We calculated the density and volume per atom of 10 crystals that contain zirconium with PBE, using VASP, and collect the results in the table below. Unlike the other columns, the mean atomic mass does not result from the calculations and is obtained from the formula alone.

\begin{tabular}{lrrrr}
\hline
crystal & structure & density (g/cm³) & mean atomic mass (u) & volume per atom (Å³) \\
\hline
ZrHf2S6 & P-31m & 4.71 & 71.17 & 25.1 \\
ZrNb3 & Cu3Au type & 7.86 & 92.49 & 19.6 \\
ZrTiN & P-6m2 & 5.84 & 51.03 & 14.5 \\
Zr3O & Cu3Au type & 6.48 & 72.42 & 18.6 \\
ZrF2 & P1 & 4.53 & 43.07 & 15.8 \\
Zr2C & P4/mmm & 6.43 & 64.82 & 16.7 \\
Zr3SeS2 & P4/mmm & 6.61 & 69.46 & 17.5 \\
ZrOs & CsCl type & 13.22 & 140.73 & 17.7 \\
Zr4PdGe & P4/mmm & 4.80 & 90.66 & 31.4 \\
La2ZrO4 & P-3m1 & 5.64 & 61.86 & 18.2 \\
\hline
\end{tabular}

The mean atomic mass and the volume per atom are positively correlated: where the mean atomic mass is higher, the volume per atom is usually larger too. This trend is not without exceptions. ZrOs has a higher mean atomic mass than ZrHf2S6 (140.73 u against 71.17 u), yet its volume per atom is smaller (17.7 Å³ against 25.1 Å³).